Here we have 15 crystals that contain germanium, and for each one the mean nearest-neighbour distance, formation energy, density of states near the Fermi level and density were calculated with r2SCAN, using VASP 6.6.1.

| crystal | structure | mean nearest-neighbour distance (Å) | formation energy (eV/atom) | DOS within 0.2 eV of the Fermi level (states/eV per atom) | density (g/cm³) |
|---|---|---|---|---|---|
| Si3Ge4Sn3 | Cm | 2.4765 | 0.09 | 0.035 | 4.8 |
| Si3Ge2Sn5 | R3m | 2.5411 | 0.12 | 0.065 | 4.9 |
| PtIrSiGe | Pmn2_1 | 2.4358 | -0.61 | 0.131 | 13.3 |
| ZrSi3Ge4 | Cm | 2.4479 | 0.00 | 0.180 | 5.2 |
| GeSnP2 | I-42d | 2.4555 | 0.18 | 0.215 | 4.6 |
| ZnGa2GeO6 | P4/mmm | 1.9669 | -0.81 | 0.264 | 5.8 |
| Pd2Pt4Si2Ge | Immm | 2.4698 | -0.65 | 0.277 | 13.1 |
| TiMoSi2Ge2 | F222 | 2.5391 | -0.32 | 0.388 | 6.5 |
| HfTa2Nb2Ge5 | R3m | 2.6144 | -0.17 | 0.441 | 9.9 |
| PtGeO2 | R-3m | 2.0415 | -0.72 | 0.455 | 10.1 |
| LiNi3Cu3Ge | Amm2 | 2.4816 | -0.07 | 0.460 | 8.2 |
| PtGeTeS | R3m | 2.6458 | -0.04 | 0.497 | 8.8 |
| NbSi3Ge3C | R3m | 2.1169 | 0.33 | 0.498 | 4.6 |
| ReGe | P2_13 | 2.4515 | 0.15 | 0.683 | 14.6 |
| Ru3SiGe4 | P3m1 | 2.4274 | 0.10 | 0.697 | 7.3 |

Sorting by density of states near the Fermi level leaves the mean nearest-neighbour distances scattered, so for this set there is no clear link between them. PtGeTeS comes out with the largest mean nearest-neighbour distance in the table, 2.6458 Å, while ZnGa2GeO6 has the smallest, 1.9669 Å. PtGeO2 and LiNi3Cu3Ge have nearly the same density of states near the Fermi level, 0.455 states/eV per atom and 0.460 states/eV per atom, yet their mean nearest-neighbour distances are clearly apart, at 2.0415 Å and 2.4816 Å.

Whether all of these crystals can be made is not something this kind of calculation shows, and some of them exist only on paper.